The table lists the volume per atom and Debye temperature of 16 crystals that contain boron, calculated with PET-OMAD-S in UPET 0.3.1. Keep in mind that such calculations do not show whether a crystal can be made. Some of the crystals listed exist only on paper.

| crystal | structure | volume per atom (Å³) | elastic Debye temperature (K) |
|---|---|---|---|
| In4B2Sb3P3 | P3m1 | 24.1 | 263 |
| In2BBi2P | I-4m2 | 27.4 | 183 |
| B8P7N | P3m1 | 10.8 | 1047 |
| HfAlB4 | Pmmm | 9.2 | 687 |
| Ta4B3 | R3m | 13.1 | 326 |
| VAlB | Cmcm | 10.7 | 874 |
| Al6GaBN8 | P-42m | 9.9 | 889 |
| InBSbN | R3m | 17.0 | 336 |
| B4As3N | P-43m | 11.5 | 750 |
| GaAg2BSe3S | P1 | 20.5 | 237 |
| HfTiB4 | Immm | 9.1 | 818 |
| YScB4N6 | Cm | 8.1 | 796 |
| B5As2P3 | R3m | 12.4 | 778 |
| Sc3InB | Pm-3m | 19.9 | 401 |
| ScAlGaBP4 | P1 | 18.7 | 381 |
| Lu2YB6 | R-3m | 11.2 | 627 |

There is a tendency for the volume per atom to be smaller when the Debye temperature is higher. B8P7N and YScB4N6 run counter to this tendency. The Debye temperature of B8P7N (1047 K) exceeds that of YScB4N6 (796 K), whereas the volume per atom of B8P7N (10.8 Å³) is larger than that of YScB4N6 (8.1 Å³). Likewise, the volume per atom of Sc3InB is larger than that of Ta4B3 (19.9 Å³ against 13.1 Å³), even though Sc3InB has the higher Debye temperature, 401 K against 326 K.